Scope: 13 point defects in crystals that contain gallium. Quantities: maximum gap near the Fermi level, outward shift of the neighbours and defect formation energy. Method: r2SCAN, run in VASP.

| crystal | crystal structure | defect | max. gap near the Fermi level (eV) | mean outward shift of neighbours (Å) | defect formation energy (eV) |
|---|---|---|---|---|---|
| AlGa2InAs4 | Pm | In-on-Ga antisite (site 1 of 2), cell of 32 atoms | 0.7 | 0.133 | 0.2 |
| AlGaAsP | Pmm2 | As-on-Al antisite (site 3 of 3), cell of 24 atoms | 0.4 | 0.133 | 3.0 |
| Ga2In4As3P3 | Cm | As-on-P antisite (site 3 of 3), cell of 24 atoms | 0.5 | 0.053 | −0.1 |
| Al5GaP6 | Cm | Al vacancy (site 2 of 5), cell of 35 atoms | 1.0 | 0.009 | 5.4 |
| AlGaInSb3 | P3m1 | Al-on-Ga antisite, cell of 24 atoms | 0.4 | 0.007 | −0.1 |
| AlGaBAs3 | P3m1 | Al-on-Ga antisite, cell of 24 atoms | 0.6 | 0.001 | −0.3 |
| GaAlAs2 | Cm | Al-on-Ga antisite (site 1 of 2), cell of 32 atoms | 1.4 | −0.004 | −0.4 |
| Al2GaN3 | P-3m1 | N vacancy (next to 3 Al and 3 Ga), cell of 23 atoms | 1.7 | −0.019 | 4.7 |
| GaAs | R-3m | Ga vacancy, cell of 27 atoms | 0.3 | −0.029 | 1.9 |
| AlGaIn6N8 | P3m1 | N vacancy (site 3 of 4), cell of 31 atoms | 1.3 | −0.036 | 2.1 |
| ScAl2GaO6 | R3 | O vacancy (site 2 of 2), cell of 39 atoms | 3.5 | −0.044 | 6.2 |
| Al5GaAs3P3 | P3m1 | P-on-As antisite (site 2 of 3), cell of 48 atoms | 1.6 | −0.056 | −0.2 |
| Li3AlGa2O6 | C2/m | Al-on-Ga antisite, cell of 36 atoms | 5.5 | −0.062 | −3.2 |

The defect formation energy does not follow the outward shift of the neighbours in any clear way here. The defect formation energy is highest for the O vacancy in ScAl2GaO6, at 6.2 eV, and lowest for the Al-on-Ga antisite in Li3AlGa2O6, at −3.2 eV.